For 11 crystals that contain zirconium we calculated the formation energies with PBEsol, running VASP, and the results are summarised below. The mean atomic mass follows from the formula alone and needs no calculation.

| crystal | mean atomic mass (u) | formation energy (eV/atom) |
|---|---|---|
| ZrAl2PbO6 (R32) | 44.8 | -2.665 |
| Ca2ZrPbO6 (P4/mmm) | 47.5 | -2.389 |
| Zr2Ti2NbWN6 (P3m1) | 53.2 | -1.498 |
| Zr2TeS3 (R-3m) | 67.7 | -1.387 |
| Zr2CN (Pnma) | 52.1 | -1.318 |
| Zr2Hf2C3N (R3m) | 73.7 | -1.266 |
| ZrHfSe4 (I-4m2) | 97.6 | -1.179 |
| ScZrHf3AlN2 (P3m1) | 90.8 | -1.093 |
| Zr2AlRh4As (R-3m) | 87.0 | -0.781 |
| Zr3HfSi4 (Pmmm) | 70.6 | -0.616 |
| ZrPtSi (P4_222) | 104.8 | -0.560 |

Crystals with a higher mean atomic mass tend to have a higher formation energy as well. One exception is ZrHfSe4, whose mean atomic mass of 97.6 u is higher than the 70.6 u of Zr3HfSi4, whilst its formation energy, -1.179 eV/atom, is lower than -0.616 eV/atom. The formation energy ranges from -2.665 eV/atom for ZrAl2PbO6 to -0.560 eV/atom for ZrPtSi.